## Table of maximum zone-centre phonon frequency without LO shift, volume per atom, minimum optical phonon frequency and density for crystals of space group P-3m1

The table lists the calculated maximum zone-centre phonon frequency without LO shift, volume per atom, minimum optical phonon frequency and density of 8 crystals of space group P-3m1, obtained with PET-OMat-S in UPET 0.3.1.

```
crystal	max. phonon at Γ, no LO shift (cm⁻¹)	volume per atom (Å³)	min. optical phonon at Γ (cm⁻¹)	density (g/cm³)
Cs2BaHfS4	261.2	31.165	22	4.7
CaCd2Sb2	155.9	29.512	45	5.7
BaMg2P2	295.5	25.459	98	3.2
Mg2PbSe3	293.2	23.839	55	5.7
CuAg2AuSn2	128.0	19.588	20	10.1
LiAg2	358.7	16.886	53	7.3
YNbBe2Si2	643.2	14.976	170	4.7
Hf5VC4	636.4	14.542	-32	11.3
```

- The density broadly runs against the minimum optical phonon frequency: crystals whose minimum optical phonon frequency is higher mostly have a lower density.
- The tendency does not hold for Mg2PbSe3 and Cs2BaHfS4: the minimum optical phonon frequency of Mg2PbSe3 is higher (55 cm⁻¹ against 22 cm⁻¹), while its density is higher (5.7 g/cm³ against 4.7 g/cm³).
- The minimum optical phonon frequency ranges from -32 cm⁻¹ for Hf5VC4 to 170 cm⁻¹ for YNbBe2Si2.

Imaginary phonon frequencies are listed in the table as negative values. Their presence shows that the structure is unstable in the given form.